Listed here are 11 crystals of four elements with their net spin moment per atom, formation energy and volume per atom. The values were calculated with PBE+U, using VASP. Unlike the other columns, the mean atomic mass comes from the formula rather than from the calculations.

| crystal | structure | net moment per atom (μB) | mean atomic mass (u) | formation energy (eV/atom) | volume per atom (Å³) |
|---|---|---|---|---|---|
| CaAl3NiO7 | Cmme | 0.00 | 24.31 | -2.723 | 12.6 |
| YFeGe2O7 | C2/m | 0.00 | 36.55 | -2.486 | 12.8 |
| Sr2Fe2CuO5 | Immm | 0.00 | 43.05 | -2.030 | 13.3 |
| Ba3CoIr2O9 | P6_3/mmc | 0.00 | 66.62 | -2.084 | 13.8 |
| NaCrAg2F6 | P2_1/c | 0.30 | 40.47 | -2.346 | 14.0 |
| Ba4VRe2O12 | R-3m | 0.16 | 61.30 | -2.778 | 14.1 |
| Sr6Nb2MnO12 | C2/m | 0.24 | 45.64 | -3.112 | 15.2 |
| CoSnAs6O18 | P1 | 0.12 | 35.20 | -1.613 | 16.8 |
| KMnTl2F6 | P-1 | 0.40 | 61.68 | -2.586 | 18.7 |
| KMnBiO4 | Pna2_1 | 0.43 | 52.43 | -1.694 | 18.7 |
| K2Mn2Sb2O7 | P-3m1 | 0.61 | 41.81 | -1.839 | 20.1 |

The 3 crystals that contain potassium have a mean net spin moment per atom of 0.48 μB, against 0.10 μB for the others. As a rule, though not without exceptions, the crystals whose net spin moment per atom is larger also have the larger volume per atom. One exception is NaCrAg2F6: its net spin moment per atom of 0.30 μB is larger than the 0.12 μB of CoSnAs6O18, but its volume per atom, 14.0 Å³, is smaller than that of CoSnAs6O18, 16.8 Å³.